Computed lattice parameter a and density for a set of crystals of the CsCl type that contain silicon

Listed below are 8 crystals of the CsCl type that contain silicon with their lattice parameter a and density, as obtained from r2SCAN calculations in GPAW. The column for the mean atomic mass is derived from the chemical formula of each crystal.

\begin{tabular}{lrrr}
\hline
crystal & a (Å) & density (g/cm³) & mean atomic mass (u) \\
\hline
TiSi & 3.101 & 4.23 & 37.98 \\
WSi & 3.042 & 12.50 & 105.96 \\
IrSi & 2.986 & 13.75 & 110.15 \\
OsSi & 2.938 & 14.30 & 109.16 \\
RuSi & 2.922 & 8.59 & 64.58 \\
MnSi & 2.773 & 6.46 & 41.51 \\
CoSi & 2.770 & 6.80 & 43.51 \\
FeSi & 2.743 & 6.75 & 41.97 \\
\hline
\end{tabular}

The largest lattice parameter a in the table is found for TiSi (3.101 Å), the smallest for FeSi (2.743 Å). From these values, no systematic dependence of the mean atomic mass on the lattice parameter a can be identified.